**Films that contain aluminium: minimum direct gap, ionisation energy and electron affinity**

We calculate the minimum direct gap, ionisation energy and electron affinity of 18 films that contain aluminium with PBE, using ABINIT, and collect the results below.

| crystal | crystal structure | film | minimum direct gap (eV) | ionisation energy (eV) | electron affinity (eV) |
|---|---|---|---|---|---|
| Al2CO(11-20) | P-6m2 | 8.7 Å | 2.4 | 5.10 | 2.88 |
| AlGa3As2P2(010) | Cm | 4.0 Å | 1.9 | 5.51 | 3.67 |
| AlGa2P2N(010) | Cm | 7.3 Å | 1.8 | 5.53 | 3.79 |
| Al2Ga3P5(11-20) | R3m | 7.8 Å | 1.6 | 5.53 | 4.21 |
| AlGa2P3(11-20) | P3m1 | 5.8 Å | 0.7 | 5.53 | 4.99 |
| Al5As3P2(110) | – | 10 Å, P at the surface | 1.3 | 5.42 | 4.59 |
| AlP(11-20) | wurtzite | 11.7 Å | 1.9 | 5.77 | 3.89 |
| AlGaIn2N4(010) | Cm | 5.0 Å | 0.7 | 5.25 | 4.55 |
| Al4GaP5(11-20) | R3m | 7.8 Å | 1.6 | 5.69 | 4.30 |
| Sc2AlIn2N5(010) | Imm2 | 4.6 Å | 1.2 | 4.06 | 2.87 |
| Al5AsP4(11-20) | R3m | 5.9 Å | 0.4 | 5.50 | 5.12 |
| KAlF4(100) | – | 7 Å, F at the surface | 6.4 | 9.06 | 2.69 |
| GaAl3N4(010) | Cm | 6.3 Å | 2.5 | 5.84 | 3.36 |
| Al2O3(110) | C2/m | 11.4 Å | 3.3 | 6.41 | 3.14 |
| AlGa4P5(100) | Imm2 | 3.9 Å | 2.0 | 5.69 | 3.69 |
| GaAlP2(11-20) | P3m1 | 3.9 Å | 2.2 | 5.88 | 3.77 |
| AlAs(110) | – | 10 Å, As at the surface | 1.3 | 5.33 | 4.52 |
| Al3GaO6(100) | – | 12 Å, Ga at the surface | 3.7 | 7.12 | 3.58 |

A larger electron affinity usually goes with a smaller minimum direct gap in this set. GaAlP2(11-20) and Sc2AlIn2N5(010) go the other way. GaAlP2(11-20) has the larger electron affinity, 3.77 eV against 2.87 eV, and still its minimum direct gap is larger, 2.2 eV against 1.2 eV.